**Mean nearest-neighbour distance and surface energy across films that contain antimony**

Here we have 14 films that contain antimony, and for each one the table lists the mean nearest-neighbour distance and surface energy, all calculated with PET-OMat-S in UPET 0.3.1.

| crystal | crystal structure | film | mean nearest-neighbour distance (Å) | surface energy (J/m²) |
|---|---|---|---|---|
| CuSbS2(100) | Pnma | 9.2 Å | 2.354 | 0.33 |
| Ga2SbAs(11-20) | R3m | 8.3 Å | 2.527 | 0.43 |
| NiCuSb2(10-10) | P-3m1 | 10.5 Å | 2.540 | 0.74 |
| InNiPdSb(100) | Pmn2_1 | 5.5 Å | 2.562 | 0.88 |
| In4SbAsP2(010) | Cm | 4.3 Å | 2.579 | 0.35 |
| In5Sb2AsP2(010) | Cm | 4.4 Å | 2.605 | 0.34 |
| MnPtSb(110) | half-Heusler | 11.0 Å | 2.637 | 0.99 |
| MnSb4(110) | C2/m | 3.9 Å | 2.713 | 0.52 |
| Y2AlRe2Sb(010) | Amm2 | 8.4 Å | 2.713 | 1.61 |
| ZnCdSb4(110) | F222 | 4.6 Å | 2.777 | 0.28 |
| InSb(11-20) | wurtzite | 9.4 Å | 2.856 | 0.32 |
| MgSb2(010) | P2_1/m | 6.1 Å | 2.859 | 0.34 |
| Ag3Sb(100) | Pmmn | 9.8 Å | 2.954 | 0.44 |
| ErSb(001) | rock salt | 6.2 Å | 3.064 | 0.53 |

Here the mean nearest-neighbour distance doesn't say much about the surface energy, and the two don't line up in any clear way. If we look down the surface energy column, Y2AlRe2Sb(010) has the highest surface energy, 1.61 J/m², while ZnCdSb4(110) has the lowest surface energy, 0.28 J/m².